## Calculated basal-plane lattice thermal conductivity at 300 K, lattice parameter c and density of crystals of space group R-3m that contain selenium

For 8 crystals of space group R-3m that contain selenium, the basal-plane lattice thermal conductivity at 300 K, lattice parameter c and density were calculated with PET-OMat-S using UPET and are given below.

| crystal | basal-plane lattice thermal conductivity at 300 K (W/(m K)) | c (Å) | density (g/cm³) |
|---|---|---|---|
| RbLaSe2 | 2.62 | 23.9816 | 4.569 |
| KLaSe2 | 4.19 | 23.0270 | 4.235 |
| NaInSe2 | 1.68 | 21.1617 | 4.917 |
| KYSe2 | 4.71 | 23.0493 | 4.016 |
| RbBiSe2 | 1.29 | 24.1489 | 5.684 |
| Mg2SeS | 4.52 | 18.6059 | 3.429 |
| MgPbSe2 | 1.06 | 20.6746 | 6.376 |
| NaLaSe2 | 3.16 | 20.8904 | 4.583 |

As a rule, crystals whose basal-plane lattice thermal conductivity at 300 K is higher have a lower density. An exception is formed by KYSe2 and Mg2SeS: KYSe2 has the higher basal-plane lattice thermal conductivity at 300 K (4.71 W/(m K) against 4.52 W/(m K)), yet its density is higher (4.016 g/cm³ against 3.429 g/cm³).